## Debye temperature and minimum optical phonon frequency across crystals of three elements

Using MACE and MACE-MPA-0, the Debye temperature and minimum optical phonon frequency were calculated for 8 crystals of three elements, as listed in the table below. Keep in mind that the mean atomic mass comes straight from the formula, not from the calculations.

| crystal | elastic Debye temperature (K) | min. optical phonon at Γ (cm⁻¹) | mean atomic mass (u) |
|---|---|---|---|
| InAg6Sn (P-6m2) | 179.30 | 54 | 110 |
| MgTiSe3 (Cm) | 230.97 | 29 | 62 |
| ZnPt5Si (P4/mmm) | 268.61 | 58 | 153 |
| Ga3As2P (P3m1) | 331.91 | 59 | 65 |
| FeCo2Pd3 (Pmm2) | 365.26 | 72 | 82 |
| Al2Ni3Cu (P-6m2) | 442.97 | -75 | 49 |
| CdNiO2 (R-3m) | 489.00 | 133 | 51 |
| MnFe4Co3 (Cmmm) | 489.67 | 144 | 57 |

MnFe4Co3 has the highest Debye temperature in the table, at 489.67 K, and InAg6Sn the lowest, at 179.30 K. As a rule, the mean atomic mass goes down as the Debye temperature goes up, though not in every case. It does not hold for FeCo2Pd3 and MgTiSe3. Here the crystal with the higher Debye temperature, FeCo2Pd3 (365.26 K against 230.97 K), is also the one whose mean atomic mass is higher (82 u against 62 u).

A quick guide to reading the table: any frequency listed with a minus sign is really imaginary, and an imaginary frequency tells us the structure isn't stable in this form.